Data for crystals of space group C2/m: calculated volume per atom and formation energy

This table collects calculated volume per atom and formation energy for 7 crystals of space group C2/m. The method throughout is WC, and the program is SIESTA. Unlike the other columns, the mean atomic mass was not calculated but simply taken from the formula.

\begin{tabular}{lrrr}
\hline
crystal & mean atomic mass (u) & volume per atom (Å³) & formation energy (eV/atom) \\
\hline
MgCuS2 & 38.0 & 17.0 & -0.76 \\
ZrHfCo2Ni2Si4 & 61.7 & 13.3 & -0.82 \\
MnCuO2 & 37.6 & 11.3 & -1.26 \\
Zr3Ti4N7 & 40.2 & 10.5 & -2.15 \\
VW3O8 & 60.9 & 10.7 & -2.23 \\
Ca2Mn3O8 & 28.7 & 11.4 & -2.47 \\
TiO & 31.9 & 10.5 & -2.72 \\
\hline
\end{tabular}

- Among these crystals the formation energy is highest for MgCuS2 and lowest for TiO, with values of -0.76 eV/atom and -2.72 eV/atom.
- The volume per atom and the formation energy tend to go together here. Where the volume per atom is larger, the formation energy is mostly higher as well.
- Compare Ca2Mn3O8 with Zr3Ti4N7: the volume per atom of Ca2Mn3O8 is larger (11.4 Å³ against 10.5 Å³), while its formation energy is lower (-2.47 eV/atom against -2.15 eV/atom). This runs against the tendency.
- Although the volume per atom of MnCuO2 (11.3 Å³) is close to that of Ca2Mn3O8 (11.4 Å³), their formation energies are well apart, at -1.26 eV/atom and -2.47 eV/atom.